# Table of electron affinity and band gap: films with (110) faces

I computed the electron affinity and band gap for 11 films with (110) faces with PBEsol, using ABINIT 10.8.3, and collect the results in the following table. I took the crystal structures from earlier relaxations with PBE.

| crystal | crystal structure | film | electron affinity (eV) | band gap (eV) |
|---|---|---|---|---|
| Rb2KCl3(110) | – | 8 Å, Rb at the surface | 1.2 | 4.1 |
| KCl(110) | – | 8 Å, K at the surface | 1.4 | 4.1 |
| KNa2Cl3(110) | – | 8 Å, Na at the surface | 2.6 | 3.4 |
| Si7Te2S12(110) | – | 14 Å, Te at the surface | 4.2 | 1.6 |
| GaP(110) | zinc blende | 7.8 Å | 4.2 | 1.2 |
| HgTe(110) | – | 7 Å, Te at the surface | 4.3 | 0.7 |
| SiS2(110) | – | 14 Å, S at the surface | 4.3 | 2.4 |
| AlP(110) | zinc blende | 17.5 Å | 4.6 | 1.1 |
| Hg3TeSe2(110) | – | 7 Å, Se at the surface | 5.0 | 0.5 |
| BP(110) | zinc blende | 16.1 Å | 5.2 | 0.3 |
| Hg3TeS2(110) | – | 7 Å, S at the surface | 5.3 | 0.3 |

The mean band gap is 3.9 eV among the 3 crystals that contain potassium and 1.0 eV among the others. In most cases, the crystal with the larger band gap has the smaller electron affinity. The tendency does not hold for SiS2(110) and GaP(110): although the band gap of SiS2(110) (2.4 eV) is larger than that of GaP(110) (1.2 eV), the electron affinity of SiS2(110) (4.3 eV) is larger than that of GaP(110) (4.2 eV).